Distance to the site's neighbours and change in volume per atom in a set of tin-doped crystals

For 10 tin-doped crystals, the distance to the site's neighbours and change in volume per atom were calculated with MACE-MPA-0+D3(BJ), using MACE 0.3.16, and the results are collected in the following table.

| crystal | crystal structure | defect | mean distance to neighbours (Å) | change in volume (%) |
|---|---|---|---|---|
| Mg2Al2Se5 | P-3m1 | Sn-doped, cell of 36 atoms | 2.65 | 1.199 |
| SiSe2 | Ibam | Sn-doped, cell of 36 atoms | 2.66 | -1.349 |
| Ga2In2TeSe3 | P3m1 | Sn-doped, cell of 32 atoms | 2.70 | 0.879 |
| SbPO4 | P2_1/m | Sn-doped, cell of 24 atoms | 1.95 | 3.600 |
| Sb2AsS2 | C2/m | Sn-doped, cell of 30 atoms | 2.83 | 1.383 |
| AlGa2SbP2 | P3m1 | Sn-doped, cell of 24 atoms | 2.58 | 3.128 |
| InSe | R3m | Sn-doped, cell of 28 atoms | 2.67 | -0.863 |
| Sc3AlN4 | R-3m | Sn-doped, cell of 32 atoms | 2.19 | 2.138 |
| LiZnPS4 | I-4 | Sn-doped, cell of 35 atoms | 2.39 | 3.030 |
| Ga3In2As4P | R3m | Sn-doped, cell of 30 atoms | 2.64 | 1.581 |

A tendency can be seen in the table: a larger distance to the site's neighbours mostly comes with a smaller change in volume per atom. Sn-doped Sb2AsS2 and Sn-doped SiSe2 form an exception: with distance to the site's neighbours values of 2.83 Å and 2.66 Å, the change in volume per atom of Sn-doped Sb2AsS2 (1.383 %) is larger than that of Sn-doped SiSe2 (-1.349 %). Comparing Sn-doped AlGa2SbP2 with Sn-doped Sc3AlN4 yields one more exception: the distance to the site's neighbours is larger for Sn-doped AlGa2SbP2 (2.58 Å) than for Sn-doped Sc3AlN4 (2.19 Å), but the change in volume per atom of Sn-doped AlGa2SbP2 (3.128 %) is larger than that of Sn-doped Sc3AlN4 (2.138 %). Sn-doped Sb2AsS2 shows the largest distance to the site's neighbours in the table (2.83 Å), while the smallest belongs to Sn-doped SbPO4 (1.95 Å).